# The maximum atomic spin moment, defect formation energy and gap between filled and empty levels of point defects in crystals that contain indium

This table gives the maximum atomic spin moment, defect formation energy and gap between filled and empty levels for 7 point defects in crystals that contain indium. The values come from calculations with r2SCAN+D4, done in the unnamed plane-wave code.

| crystal | crystal structure | defect | max. spin moment of an atom (μB) | defect formation energy (eV) | gap between filled and empty levels (eV) |
|---|---|---|---|---|---|
| GaInN2 | R3m | In vacancy, cell of 27 atoms | 0.64 | 6.196 | 0.66 |
| AlGa3In2N6 | P3m1 | In vacancy (site 1 of 2), cell of 35 atoms | 0.57 | 5.988 | 0.24 |
| In4AsPO10 | P1 | In vacancy (site 4 of 4), cell of 31 atoms | 0.09 | 5.581 | 0.22 |
| Ga3InS4 | P3m1 | Ga vacancy (site 1 of 3), cell of 31 atoms | 0.08 | 3.691 | 0.00 |
| In5BN6 | Cm | N interstitial, cell of 37 atoms | 0.30 | 2.057 | 0.00 |
| InAs | zinc blende | As vacancy, cell of 31 atoms | 0.05 | 2.272 | 0.00 |
| InGaZnO4 | Imma | Zn-on-In antisite, cell of 28 atoms | 0.13 | 2.134 | 0.00 |

At the top of the range in defect formation energy stands the In vacancy in GaInN2, with 6.196 eV. At the bottom stands the N interstitial in In5BN6, with 2.057 eV. The gap between filled and empty levels and the defect formation energy tend to rise together. Where the gap between filled and empty levels is larger, the defect formation energy is mostly higher too. Each defect is neutral. Its energy is given for atoms exchanged with the pure elements.